Results for crystals of space group I-42d that contain selenium: lattice parameter a and density

We ran PET-OMAD-S calculations in UPET 0.3.1 for 14 crystals of space group I-42d that contain selenium, and the table shows the resulting lattice parameter a and density. Keep in mind that the mean atomic mass comes from the chemical formula, not from the calculations.

```
crystal  a (Å)  density (g/cm³)  mean atomic mass (u)
CuBSe2   5.243             5.83                  58.1
Zn2SeS   5.496             4.84                  60.4
AlCuSe2  5.560             4.84                  62.1
SiSe2    5.745             4.06                  62.0
InCuSe2  5.762             5.80                  84.1
Mg2SeS   5.795             2.73                  39.9
LiGaSe2  5.829             4.23                  58.7
TlCuSe2  5.843             7.05                 106.5
AlAuSe2  5.848             6.64                  95.5
AlAgSe2  5.906             5.05                  73.2
GaAgSe2  5.918             5.73                  83.9
LiInSe2  5.954             4.49                  69.9
InAgSe2  6.072             5.79                  95.2
Hg2TeSe  6.331             7.97                 151.9
```

As a rule of thumb for this set, the larger the lattice parameter a, the higher the mean atomic mass, with some exceptions. The trend does not hold for LiInSe2 and TlCuSe2. LiInSe2 has a larger lattice parameter a than TlCuSe2 (5.954 Å and 5.843 Å). Its mean atomic mass of 69.9 u is still lower than the 106.5 u of TlCuSe2. The mean lattice parameter a is 5.602 Å for the 4 crystals that contain copper and 5.889 Å for all the others.